## Effective electron masses of crystals of four elements

What follows are calculated effective electron masses for 6 crystals of four elements. I did the calculations in SIESTA at the PBE level. Before these calculations I had relaxed the crystal structures with rev-vdW-DF2. The mean atomic mass I list is simply worked out from the formula of each crystal.

```
crystal     structure  mean atomic mass (u)  electron mass (mₑ)
CrAgP2Se6          C2                 69.56                0.91
GeBiSb3S7        P3m1                 72.61                0.21
WMoTe3Se         Pmm2                123.59                0.58
WMo3Te6Se2       Pmm2                116.27                0.66
W2Mo2Te7S          Cm                123.74                0.59
W3MoTe6Se2       Pmm2                130.92                0.59
```

The effective electron mass ranges from 0.21 mₑ for GeBiSb3S7 up to 0.91 mₑ for CrAgP2Se6. I looked for a trend between effective electron mass and mean atomic mass, but the values look scattered.